# Table of maximum atomic spin moments for crystals of space group Cmcm

Calculated maximum atomic spin moments are given here for 17 crystals of space group Cmcm. The method is r2SCAN, and the program is GPAW 26.7.0. The mean atomic mass is taken from the formula, not from the calculations.

| crystal | max. spin moment of an atom (μB) | mean atomic mass (u) |
|---|---|---|
| VHO2 | 1.8 | 20.99 |
| CrHO2 | 2.8 | 21.25 |
| MnHO2 | 3.8 | 21.99 |
| FeHO2 | 4.1 | 22.21 |
| VPO4 | 1.8 | 24.32 |
| MgVO3 | 1.0 | 24.65 |
| FePO4 | 4.2 | 25.14 |
| MnSO4 | 4.5 | 25.17 |
| NaV2O5 | 0.6 | 25.61 |
| VCrO4 | 2.7 | 27.82 |
| CrNiO4 | 1.6 | 29.11 |
| CrAsO4 | 2.7 | 31.82 |
| MnSeO4 | 4.5 | 32.98 |
| CaRhO3 | 0.6 | 38.20 |
| CrSbO4 | 2.7 | 39.63 |
| Fe3NiB2 | 2.6 | 41.31 |
| VCdO3 | 1.0 | 42.27 |

Sorting the table by the maximum atomic spin moment does not bring the mean atomic masses into any clear order.